### Crystals of three elements, formation energy and maximum zone-centre phonon frequency without LO shift

The table below gives formation energy and maximum zone-centre phonon frequency without LO shift for 12 crystals of three elements, all calculated with PET-OMat-S using UPET.

| crystal | formation energy (eV/atom) | max. phonon at Γ, no LO shift (cm⁻¹) |
|---|---|---|
| Co3PdB2 (Fmm2) | −0.107 | 493 |
| AlGa6Sb7 (Cm) | −0.141 | 309 |
| Hf5NbN6 (C2/m) | −1.688 | 545 |
| Y2Sc3N5 (I4/mmm) | −1.842 | 619 |
| LaAl3Pd2 (P6/mmm) | −0.848 | 383 |
| Ga2PbTe4 (Cccm) | −0.340 | 221 |
| TiWAs2 (Imm2) | −0.417 | 322 |
| ZrNb2C (P6_3/mmc) | −0.296 | 587 |
| Li2MnSn (Heusler) | −0.081 | 359 |
| MnNi2Sn (Heusler) | −0.195 | 214 |
| TaSi2C3 (Cm) | 0.537 | 1433 |
| LaLuFe4 (F-43m) | −0.012 | 211 |

Of all entries, TaSi2C3 has the highest maximum zone-centre phonon frequency without LO shift, at 1433 cm⁻¹, and LaLuFe4 has the lowest, at 211 cm⁻¹. Between maximum zone-centre phonon frequency without LO shift and formation energy there is no clear pattern in this table.